Calculated formation energy, effective hole mass and effective electron mass for crystals that contain gallium

For 13 crystals that contain gallium, the formation energy, effective hole mass and effective electron mass were calculated with PBE, using VASP. The results are collected in the table that follows. The mean atomic mass is included for reference. It depends only on the formula and not on any calculation.

```
crystal       structure  formation energy (eV/atom)  hole mass (mₑ)  electron mass (mₑ)  mean atomic mass (u)
GaAlSb2          Pmc2_1                     -0.1442            0.08                0.03                    85
GaIn3P4           P-43m                     -0.2642            0.13                0.05                    67
Al2GaSbAs2        I-4m2                     -0.3029            0.13                0.06                    66
AlGa3In2AsP5         P1                     -0.3659            0.18                0.09                    58
Ga2InP3            Imm2                     -0.3454            0.18                0.08                    58
Al6Ga2As7P           Cm                     -0.4621            0.20                0.10                    54
Y4Sc2GaInN8          Pm                     -1.2405            0.58                0.33                    46
AlGa3In3BN8          Cm                     -0.2102            0.32                0.12                    44
Sc3GaIn2N6         C2/m                     -0.7748            0.62                0.07                    43
YGaO3              P3m1                     -2.5394            1.46                0.26                    41
YScGaN3              Pm                     -1.1095            0.59                0.39                    41
Ga3AlN4              Pm                     -0.6987            0.56                0.20                    37
Al3GaInN5           R3m                     -0.8333            0.68                0.22                    34
```

Broadly speaking, effective hole mass and formation energy move in opposite directions in this table. One departure from the rule concerns AlGa3In3BN8 and AlGa3In2AsP5. Although AlGa3In3BN8 has the larger effective hole mass (0.32 mₑ, compared with 0.18 mₑ), its formation energy of -0.2102 eV/atom is higher than the -0.3659 eV/atom of AlGa3In2AsP5.

Sc3GaIn2N6 and Y4Sc2GaInN8 form another exception: Sc3GaIn2N6 has the larger effective hole mass (0.62 mₑ against 0.58 mₑ), yet its formation energy of -0.7748 eV/atom is higher than the -1.2405 eV/atom of Y4Sc2GaInN8. The 3 crystals that contain yttrium have a mean formation energy of -1.6298 eV/atom, the others one of -0.4402 eV/atom. The highest formation energy in the table belongs to GaAlSb2 (-0.1442 eV/atom), the lowest to YGaO3 (-2.5394 eV/atom).